## Crystals that contain tantalum: elastic constant C33, elastic constant C11 and elastic constant C13

We look at 10 crystals that contain tantalum. The table gives their elastic constant C33, elastic constant C11 and elastic constant C13. The values were calculated in UPET with PET-OMat-S.

| crystal | structure | C33 (GPa) | C11 (GPa) | C13 (GPa) |
|---|---|---|---|---|
| Zr2TiTaN4 | P4/mmm | 535.11 | 537 | 130.20 |
| Zr2Ta2VN5 | P-6m2 | 675.41 | 507 | 141.38 |
| Zr2TaNbN4 | P-6m2 | 514.69 | 506 | 161.14 |
| Ta2CrCN2 | P-6m2 | 684.08 | 485 | 147.19 |
| TaCo2Ir | P4/mmm | 390.78 | 417 | 162.91 |
| TaWN | R-3m | 334.18 | 374 | 230.24 |
| Ca2TaVO6 | P4/mmm | 347.85 | 261 | 85.37 |
| TiTaSi2 | P4/mmm | 324.35 | 190 | 41.45 |
| TaCrAl10 | P312 | 201.48 | 180 | 60.58 |
| Na2Ta3MnO8 | R3m | 176.60 | 174 | 67.21 |

As a rule, the elastic constant C11 is higher in the crystals whose elastic constant C33 is higher. The rule is not strict. Not every pair follows the trend. Take Ta2CrCN2 and Zr2TiTaN4, with an elastic constant C33 of 684.08 GPa and 535.11 GPa. The elastic constant C11 values are 485 GPa and 537 GPa. So the elastic constant C11 of Ta2CrCN2 is lower, against the trend.

The elastic constant C11 ranges from 174 GPa for Na2Ta3MnO8 to 537 GPa for Zr2TiTaN4. On average, the elastic constant C11 is 482 GPa for the crystals that contain nitrogen, of which there are 5. It is 244 GPa for the rest.

Whether all of these crystals can be made is not shown by calculations of this kind. Some exist only on paper.